Using r2SCAN in VASP, we calculated the volume per atom and formation energy of 8 crystals that contain rhodium, and the results are listed below. The column for mean atomic mass is taken from the formula of each crystal, not from the calculations.

```
crystal             volume per atom (Å³)  formation energy (eV/atom)  mean atomic mass (u)
Hf2Rh (I4/mcm)                     19.33                      -0.613                 153.3
AlGaRh2 (P-3m1)                    13.37                      -0.948                  75.6
La2CdRh2 (P4/mbm)                  23.36                      -0.684                 119.2
Li2AlRh (F-43m)                    13.25                      -0.488                  35.9
RhRu3 (Cu3Au type)                 13.62                       0.083                 101.5
RhIrW2 (Pmma)                      14.83                      -0.220                 165.7
Co3RhRu (Cm)                       12.40                       0.102                  76.2
NbRh6Mo (P-6m2)                    14.26                      -0.422                 100.8
```

On the whole, volume per atom and mean atomic mass go together here: where the volume per atom is larger, the mean atomic mass is usually higher too. Exceptions exist. For La2CdRh2, the volume per atom is 23.36 Å³ and the mean atomic mass 119.2 u, for RhIrW2 they are 14.83 Å³ and 165.7 u, so the volume per atom of La2CdRh2 is larger while its mean atomic mass is lower. For volume per atom, the extremes are La2CdRh2 (23.36 Å³), with the largest value, and Co3RhRu (12.40 Å³), with the smallest value.